I calculated the change in volume per atom and distance to the site's neighbours of 16 point defects in crystals that contain silver with PET-OMAD-S, using UPET, and the values are collected below.

```
crystal	crystal structure	defect	change in volume (%)	mean distance to neighbours (Å)
SrAlAg2Sb	I4mm	Na-doped, cell of 25 atoms	-0.66	3.529
AlCd2AgTe4	Pmm2	Br-doped, cell of 32 atoms	1.10	3.059
Li5AlAgSn	R3m	In-doped, cell of 32 atoms	1.85	3.034
Al4Ag3	I4/mmm	B-doped, cell of 35 atoms	0.58	2.957
InAg2Sn	P4/mmm	12.5% Al	-1.42	2.955
CuAgAu3Sn3	Pm	8.33% Cd	0.20	2.921
AlCu3Ag4	Pmm2	25% Cd	2.36	2.823
In3Ni5AgAu7	Amm2	Ga-doped, cell of 32 atoms	-1.10	2.804
LiAg7	Fm-3m	Cu-doped, cell of 32 atoms	-1.10	2.801
Li3Ag	P6_3/mmc	25% Pd	-4.98	2.766
GaInCuAgSe4	I-4	Tl-doped, cell of 32 atoms	0.51	2.694
Ag3AsSe4	I-42m	Hg-doped, cell of 32 atoms	1.09	2.661
BaMgAgGe2	I-4m2	Si-doped, cell of 25 atoms	-0.47	2.638
AgSnSe2	R-3m	14.3% Ti	-0.93	2.595
Mg2GaAgS4	Pmn2_1	Li-doped, cell of 32 atoms	-0.56	2.448
RbAgF3	I4/mcm	16.7% O	-0.48	1.963
```

The change in volume per atom ranges from -4.98 % for Li3Ag with 25% Pd to 2.36 % for AlCu3Ag4 with 25% Cd. I find no clear link between the distance to the site's neighbours and the change in volume per atom in this set.

For the 5 crystals that contain aluminium, the change in volume per atom averages 1.05 %, while the others average -0.84 %. The distance to the site's neighbours hardly separates Cu-doped LiAg7 (2.801 Å) from Li3Ag with 25% Pd (2.766 Å), but the change in volume per atom does, at -1.10 % and -4.98 %.